**Calculated distance to the site's neighbours, density of states near the Fermi level and change in volume per atom of point defects in crystals that contain aluminium**

For 8 point defects in crystals that contain aluminium, the distance to the site's neighbours, density of states near the Fermi level and change in volume per atom were calculated in VASP at the r2SCAN level and are listed in the table.

```json
[
  {"crystal": "YAl3", "crystal structure": "P6_3/mmc", "defect": "Si-doped, cell of 24 atoms", "mean distance to neighbours (Å)": 3.005, "DOS within 0.4 eV of the Fermi level (states/eV per atom)": 0.26, "change in volume (%)": -1.0},
  {"crystal": "NbAlRu2", "crystal structure": "Heusler", "defect": "Cd-doped, cell of 32 atoms", "mean distance to neighbours (Å)": 2.742, "DOS within 0.4 eV of the Fermi level (states/eV per atom)": 0.24, "change in volume (%)": 1.1},
  {"crystal": "Al2Cu", "crystal structure": "I4/mcm", "defect": "25% V", "mean distance to neighbours (Å)": 2.571, "DOS within 0.4 eV of the Fermi level (states/eV per atom)": 0.49, "change in volume (%)": 3.3},
  {"crystal": "TiNbAl5Cu", "crystal structure": "P4/mmm", "defect": "Hf-doped, cell of 32 atoms", "mean distance to neighbours (Å)": 2.889, "DOS within 0.4 eV of the Fermi level (states/eV per atom)": 0.64, "change in volume (%)": 1.3},
  {"crystal": "LiAl2Pd", "crystal structure": "Heusler", "defect": "Ag-doped, cell of 32 atoms", "mean distance to neighbours (Å)": 2.671, "DOS within 0.4 eV of the Fermi level (states/eV per atom)": 0.20, "change in volume (%)": 1.1},
  {"crystal": "Al6CuPt2", "crystal structure": "P-3m1", "defect": "16.7% Ge", "mean distance to neighbours (Å)": 2.789, "DOS within 0.4 eV of the Fermi level (states/eV per atom)": 0.31, "change in volume (%)": 0.2},
  {"crystal": "La2Al2I", "crystal structure": "P6_3/mmc", "defect": "12.5% S", "mean distance to neighbours (Å)": 3.199, "DOS within 0.4 eV of the Fermi level (states/eV per atom)": 0.41, "change in volume (%)": -1.6},
  {"crystal": "AlIr", "crystal structure": "CsCl type", "defect": "6.25% Pb", "mean distance to neighbours (Å)": 2.698, "DOS within 0.4 eV of the Fermi level (states/eV per atom)": 0.49, "change in volume (%)": 2.9}
]
```

- Of all entries, La2Al2I with 12.5% S reaches the largest distance to the site's neighbours with 3.199 Å, while Al2Cu with 25% V stays at 2.571 Å, the smallest value listed.
- Crystals with a larger change in volume per atom mostly have a smaller distance to the site's neighbours.
- Hf-doped TiNbAl5Cu and Cd-doped NbAlRu2 break the pattern. Hf-doped TiNbAl5Cu has the larger change in volume per atom, 1.3 % to 1.1 %, but its distance to the site's neighbours is larger, 2.889 Å to 2.742 Å.